Calculations with PET-OMAD-S+D3(BJ), performed in UPET, provide the shear modulus, elastic constant C12 and elastic constant C44 of the 18 crystals of space group P3m1 gathered in the following table.

```
crystal       shear modulus (GPa)  C12 (GPa)  C44 (GPa)
Al3GaTe2SeS                    16         24        9.0
Al2Ga2Te2SeS                   19         25       11.0
AlIn2Sb3                       22         33       19.7
GaInSb2                        22         36       18.7
ZnCdTe2                        18         40       15.4
AlGeP                          42         53       36.5
Ga6As5P                        39         54       32.5
W2Mo2TeSe6S                    47         56       28.2
AlGa2P3                        44         56       38.2
Cd4SeS3                        15         56       12.1
Mo4TeSe3S4                     46         60       26.3
GaInAsN                        30         72       23.8
Al3In5P4N4                     35         74       30.5
AlGaPN                         52         80       44.2
Hf2Si3C5                       48         99        8.5
Si5GeC6                       171        117      146.5
Sc2AlInN4                      42        126       50.1
Y2Al3GaN6                     125        148      108.3
```

In terms of shear modulus, the table spans from Cd4SeS3, at 15 GPa, up to Si5GeC6, at 171 GPa. A higher elastic constant C12 generally goes along with a higher shear modulus in this set. An example of an exception is provided by Cd4SeS3 and AlIn2Sb3. The elastic constant C12 is higher for Cd4SeS3 (56 GPa) than for AlIn2Sb3 (33 GPa), but the shear modulus is lower for Cd4SeS3, at 15 GPa against 22 GPa. Likewise, Al3In5P4N4 has a higher elastic constant C12 than W2Mo2TeSe6S (74 GPa and 56 GPa, respectively), but the shear modulus of Al3In5P4N4 is lower: 35 GPa, compared with 47 GPa for W2Mo2TeSe6S. Calculations of this kind do not show whether all of these crystals can be made, and some of them exist only on paper.